This update covers 18 crystals that contain gallium, with the estimated Vickers hardness and elastic constant C11 of each calculated with PET-MAD-S 1.6 in UPET.

| crystal | structure | estimated Vickers hardness (GPa) | C11 (GPa) |
|---|---|---|---|
| GaIn2Sb3 | I-4m2 | 3.6 | 79.66 |
| AlGa4As4N | R3m | 3.6 | 102.54 |
| AlGaIn4Sb2As4 | P3m1 | 3.9 | 93.01 |
| Ga3InSb4 | P-4m2 | 3.9 | 85.44 |
| GaIn4As2N3 | R3m | 4.3 | 118.30 |
| AlGa2Sb2P | P3m1 | 4.9 | 100.11 |
| GaIn2As2N | I-4m2 | 5.6 | 139.59 |
| AlGa2SbAs2 | I-4m2 | 5.7 | 118.48 |
| Ga4SbAs3 | P-43m | 5.8 | 94.57 |
| Ga2InAsP2 | P3m1 | 5.8 | 122.08 |
| GaInP2 | P-4m2 | 6.0 | 131.29 |
| AlGa2SbP2 | P3m1 | 6.0 | 122.38 |
| AlGa2As2P | I-4m2 | 6.4 | 134.51 |
| Ga5InP6 | P3m1 | 6.8 | 142.68 |
| GaAlP2 | P3m1 | 7.4 | 151.76 |
| GaBSbP | P3m1 | 9.1 | 181.95 |
| Al2GaAsN2 | I-4m2 | 9.9 | 196.34 |
| AlGa3In4N8 | P-4 | 12.1 | 226.81 |

On the whole, the estimated Vickers hardness follows the elastic constant C11 upward, although some crystals may not fit the trend. A case that breaks the pattern is GaIn4As2N3 next to Ga4SbAs3. Its elastic constant C11 is higher, 118.30 GPa compared with 94.57 GPa, and still its estimated Vickers hardness is lower, 4.3 GPa compared with 5.8 GPa.